# Crystals of space group P-4m2: density and volume per atom

The workflow computed density and volume per atom for 12 crystals of space group P-4m2. It used PBE+D3(BJ) as the method and SIESTA 5.4.2 as the program. The results are collected in the following table. The mean atomic mass is fixed by the composition. The calculations play no part in it.

| crystal | density (g/cm³) | mean atomic mass (u) | volume per atom (Å³) |
|---|---|---|---|
| GaInSb2 | 5.5 | 107.02 | 32.393 |
| Ga2BiAs | 6.3 | 105.84 | 27.753 |
| ZnCdSe2 | 5.5 | 83.93 | 25.311 |
| GaInAs2 | 5.3 | 83.60 | 26.019 |
| AlInAs2 | 4.7 | 72.91 | 25.709 |
| Cd2SO | 5.5 | 68.22 | 20.512 |
| GaInP2 | 4.4 | 61.62 | 23.204 |
| LiCuBr2 | 4.4 | 57.57 | 21.753 |
| Ga2AsN | 5.6 | 57.09 | 16.966 |
| Al6AsP5 | 2.6 | 32.64 | 20.856 |
| AlBP2 | 2.6 | 24.93 | 15.825 |
| AlBN2 | 3.4 | 16.45 | 8.077 |

In this table, a larger volume per atom tends to go with a higher mean atomic mass. The tendency has exceptions. Compare LiCuBr2 with Cd2SO. The volume per atom is 21.753 Å³ for LiCuBr2 and 20.512 Å³ for Cd2SO, so it is larger for LiCuBr2. The mean atomic mass is 57.57 u for LiCuBr2 and 68.22 u for Cd2SO, which is lower for LiCuBr2. For GaInSb2, the volume per atom is 32.393 Å³. No other crystal in the table reaches this value. At the other end, AlBN2 has the smallest volume per atom, 8.077 Å³. The series GaInP2 23.204 Å³, GaInAs2 26.019 Å³, GaInSb2 32.393 Å³ replaces one element by the next one down its group. Each step raises the volume per atom.